### Calculated minimum direct gaps of crystals of space group P3m1 that contain oxygen

Calculated with HSE06@PBE in GPAW, the minimum direct gaps of 9 crystals of space group P3m1 that contain oxygen are collected in the table below. All calculations start from structures previously relaxed with PBE. The column of mean atomic mass needs no calculation, since it follows from the formula.

| crystal | mean atomic mass (u) | minimum direct gap (eV) |
|---|---|---|
| La5LuO9 | 67.57 | 5.805 |
| LaYO3 | 55.16 | 6.275 |
| La3AlO6 | 53.97 | 4.076 |
| Ba2SrZr2SnO9 | 53.83 | 6.005 |
| ZrSn3O8 | 47.95 | 3.942 |
| LaY2AlO6 | 43.97 | 4.573 |
| CaZn2O3 | 36.47 | 2.754 |
| Mg4GeSnO8 | 29.75 | 4.244 |
| NaLiSO | 19.50 | 1.488 |

Among these crystals, LaYO3 has the largest minimum direct gap, at 6.275 eV, while NaLiSO has the smallest, at 1.488 eV. Where the mean atomic mass is higher, the minimum direct gap is usually larger too. The tendency does not hold for La3AlO6 and LaY2AlO6. Of the two, La3AlO6 has the higher mean atomic mass (53.97 u against 43.97 u), while its minimum direct gap is smaller: 4.076 eV against 4.573 eV.